The following values of minimum direct gaps were calculated for 11 crystals that contain nitrogen with PBEsol+D3(BJ), using Quantum ESPRESSO 7.5. Structural relaxation preceded these calculations and was carried out with r2SCAN. The mean atomic mass is not a calculated result but follows from the formula.

| crystal | structure | minimum direct gap (eV) | mean atomic mass (u) |
|---|---|---|---|
| Si2N2O | Cmc2_1 | 5.03 | 20 |
| AlN | wurtzite | 4.14 | 20 |
| AlN | rock salt | 5.71 | 20 |
| AlN | NiAs type | 5.15 | 20 |
| AlN | R3m | 4.11 | 20 |
| GaN | wurtzite | 1.90 | 42 |
| GaN | rock salt | 2.86 | 42 |
| GaN | P4_2/mnm | 1.91 | 42 |
| GaN | zinc blende | 1.72 | 42 |
| Ga3InN4 | P3m1 | 0.31 | 48 |
| CdGeN2 | I-42d | 0.81 | 53 |

Across the table, the minimum direct gap generally falls as the mean atomic mass rises. CdGeN2 and Ga3InN4 run against this tendency: CdGeN2 has the higher mean atomic mass (53 u against 48 u), yet its minimum direct gap is larger (0.81 eV against 0.31 eV). For the 4 crystals that contain aluminium, the mean minimum direct gap is 4.78 eV. For the remaining crystals it is 2.08 eV. The largest minimum direct gap in the table belongs to AlN (rock salt), at 5.71 eV. The smallest minimum direct gap belongs to Ga3InN4, at 0.31 eV.